**Calculated density of states near the Fermi level and work function of films with (110) faces**

Using vdW-DF-cx as implemented in VASP, the density of states near the Fermi level and work function of 9 films with (110) faces were calculated. The results are shown below. Before these calculations, the structures were relaxed with PBE.

```
crystal       crystal structure                    film  DOS within 0.2 eV of the Fermi level (states/eV per atom)  work function (eV)
HfTi2N3(110)             I4/mmm                   8.7 Å                                                      0.490                 2.7
Ti2N(110)              I4_1/amd                   4.4 Å                                                      1.318                 3.4
ZrHfRu2(110)                  –  9 Å, Zr at the surface                                                      0.741                 4.4
HfRu(110)                     –  9 Å, Hf at the surface                                                      0.615                 4.6
Fe2NiCu(110)             P4/mmm                   7.1 Å                                                      0.865                 4.6
Al2CoCu(110)             P4/mmm                   8.2 Å                                                      0.524                 4.8
W(110)                      bcc                  13.5 Å                                                      0.631                 5.0
FeRu(110)             CsCl type                  10.5 Å                                                      1.477                 5.0
CrS2(110)                 I-42d                   9.0 Å                                                      0.382                 5.6
```

No clear connection between the work function and the density of states near the Fermi level can be seen among these crystals. At 1.477 states/eV per atom, the density of states near the Fermi level of FeRu(110) is the highest listed here. The lowest value, 0.382 states/eV per atom, is that of CrS2(110).